Calculated density and mean nearest-neighbour distance for crystals that contain bismuth

For 10 crystals that contain bismuth, density and mean nearest-neighbour distance were computed with MACE-MPA-0, using MACE, and are collected below. For reference, the mean atomic mass is read off the formula rather than calculated.

| crystal | structure | mean atomic mass (u) | density (g/cm³) | mean nearest-neighbour distance (Å) |
|---|---|---|---|---|
| Al2BiAsO6 | Pm | 43.4 | 6.03 | 1.875 |
| Mg10GeBi | C2 | 43.7 | 3.17 | 3.089 |
| SrBiAsO6 | P312 | 51.9 | 5.84 | 1.985 |
| LuSc2BiO6 | P4/mmm | 57.0 | 7.21 | 2.171 |
| Ag2BiO3 | Pnn2 | 78.8 | 8.23 | 2.175 |
| Mg2Bi | antifluorite | 85.9 | 4.69 | 3.094 |
| TaBiSe2O2 | Cmmm | 96.6 | 7.97 | 2.272 |
| NaBiTe2 | P4/mmm | 121.8 | 6.27 | 3.154 |
| CaBi2 | Cmcm | 152.7 | 7.93 | 3.316 |
| PbBi5 | P-62m | 208.7 | 10.89 | 3.532 |

Range of mean nearest-neighbour distance: from 1.875 Å for Al2BiAsO6 up to 3.532 Å for PbBi5. As a rule, though with exceptions, the mean atomic mass is higher in crystals whose mean nearest-neighbour distance is larger. Not every pair follows the tendency. The mean nearest-neighbour distance of Mg10GeBi is larger than that of LuSc2BiO6 (3.089 Å versus 2.171 Å), while its mean atomic mass of 43.7 u is lower than the 57.0 u of LuSc2BiO6.